### Calculated minimum direct gap, density and mean nearest-neighbour distance of crystals that contain selenium

For 9 crystals that contain selenium, the minimum direct gap, density and mean nearest-neighbour distance were calculated with PBE+D3(BJ) using the unnamed plane-wave code, and the results are collected below. Unlike the calculated columns, the mean atomic mass comes from the formula.

| crystal | structure | minimum direct gap (eV) | density (g/cm³) | mean nearest-neighbour distance (Å) | mean atomic mass (u) |
|---|---|---|---|---|---|
| ZrHf2Se6 | R-3 | 1.0 | 7.0 | 2.6706 | 102.45 |
| In2Se3 | Pnma | 0.9 | 5.2 | 2.6101 | 93.31 |
| GaInSe2 | P3m1 | 0.3 | 5.3 | 2.5709 | 85.62 |
| WMoSe4 | Pmma | 1.1 | 8.3 | 2.5293 | 99.28 |
| W2Mo2Se7S | Cm | 1.2 | 8.1 | 2.4975 | 95.37 |
| W2Se3S | P3m1 | 1.3 | 9.0 | 2.4935 | 106.11 |
| W2SeS3 | P-3m1 | 1.7 | 8.3 | 2.4297 | 90.47 |
| GeAsSe | Pnna | 1.3 | 5.0 | 2.4132 | 75.51 |
| Ga8Se5S3 | Pm | 1.1 | 4.6 | 2.4010 | 65.55 |

Values of minimum direct gap range from 0.3 eV for GaInSe2 to 1.7 eV for W2SeS3. In most cases, the larger the mean nearest-neighbour distance, the smaller the minimum direct gap. W2Se3S runs against this trend: its mean nearest-neighbour distance is larger than that of Ga8Se5S3 (2.4935 Å against 2.4010 Å), yet its minimum direct gap is larger (1.3 eV against 1.1 eV). For the 4 crystals that contain sulfur, the mean minimum direct gap comes to 1.3 eV. The other crystals average 0.9 eV.